Results for films that contain silver: surface energy, electron affinity and minimum direct gap

Using VASP 6.6.1 with r2SCAN, we obtained the surface energy, electron affinity and minimum direct gap of 13 films that contain silver, listed in the table below.

| crystal | crystal structure | film | surface energy (J/m²) | electron affinity (eV) | minimum direct gap (eV) |
|---|---|---|---|---|---|
| Ag2SO4(010) | Fddd | 14.2 Å | 0.38 | 4.66 | 1.892 |
| TlAgSe(010) | Pnma | 11.5 Å | 0.30 | 3.60 | 1.388 |
| Ga2AgAsSe2(100) | I-4m2 | 4.0 Å | 0.41 | 4.19 | 0.343 |
| Ag2HgGeSe4(100) | I-42m | 14.7 Å | 0.40 | 5.38 | 0.761 |
| AgHF2(11-20) | R-3m | 7.4 Å | 0.24 | 3.93 | 2.353 |
| CsAg3S2(100) | C2/m | 14.6 Å | 0.44 | 3.31 | 0.812 |
| Ag4WO4(001) | I4/mmm | 7.3 Å | 0.57 | 4.89 | 0.153 |
| CdAg2SiS4(100) | I-42m | 13.8 Å | 0.73 | 5.16 | 1.178 |
| Ag2S3(100) | Fdd2 | 12.0 Å | 0.46 | 4.34 | 1.302 |
| SrAgAs(11-20) | P6_3/mmc | 6.7 Å | 0.94 | 3.93 | 0.146 |
| BaAg2SnS4(010) | I222 | 3.6 Å | 0.29 | 3.64 | 2.410 |
| BeAg2SnSe4(100) | I-4 | 5.9 Å | 0.58 | 5.30 | 0.520 |
| CuAgS(010) | Pnma | 5.9 Å | 0.32 | 3.65 | 1.964 |

At the top of the surface energy range stands SrAgAs(11-20) with 0.94 J/m². At the bottom stands AgHF2(11-20) with 0.24 J/m². The minimum direct gap and the surface energy tend to move in opposite directions. Where the minimum direct gap is larger, the surface energy is mostly lower. CdAg2SiS4(100) and Ga2AgAsSe2(100) go against this tendency. CdAg2SiS4(100) has the larger minimum direct gap (1.178 eV against 0.343 eV), yet its surface energy, 0.73 J/m², is higher than that of Ga2AgAsSe2(100), 0.41 J/m². A further exception is Ag2S3(100): its minimum direct gap of 1.302 eV is larger than the 0.761 eV of Ag2HgGeSe4(100), yet its surface energy (0.46 J/m²) is higher than that of Ag2HgGeSe4(100) (0.40 J/m²).